**Films with (110) faces: band gap, electron affinity and ionisation energy**

For 9 films with (110) faces we tabulate the band gap, electron affinity and ionisation energy. These are computed results, obtained with HSE06 using VASP 6.6.1. Structural relaxation was carried out earlier with PBEsol and not repeated for these calculations.

| crystal | crystal structure | film | band gap (eV) | electron affinity (eV) | ionisation energy (eV) |
|---|---|---|---|---|---|
| InN(110) | zinc blende | 5.3 Å | 1.4 | 4.41 | 5.804 |
| CuCl(110) | zinc blende | 11.2 Å | 3.1 | 3.51 | 6.628 |
| GaCuTe2(110) | I-42d | 4.2 Å | 2.0 | 3.49 | 5.530 |
| PbTe(110) | rock salt | 4.6 Å | 1.6 | 3.38 | 4.980 |
| ScAlN2(110) | P4/mmm | 8.6 Å | 2.5 | 1.73 | 4.249 |
| YbH2(110) | Pnma | 7.4 Å | 3.6 | 1.63 | 5.234 |
| RbI(110) | CsCl type | 9.2 Å | 4.1 | 1.48 | 5.581 |
| LiH(110) | rock salt | 5.6 Å | 4.2 | 0.93 | 5.145 |
| KH(110) | rock salt | 4.0 Å | 3.4 | 0.84 | 4.197 |

As a general trend, a crystal with a higher ionisation energy tends to have a larger electron affinity too. The trend does not hold for RbI(110) and PbTe(110). Although the ionisation energy of RbI(110) is higher (5.581 eV against 4.980 eV), its electron affinity of 1.48 eV is smaller than the 3.38 eV of PbTe(110). With ionisation energies of 5.530 eV and 5.581 eV, GaCuTe2(110) and RbI(110) are close in this respect, yet the electron affinity is 3.49 eV for the one and 1.48 eV for the other.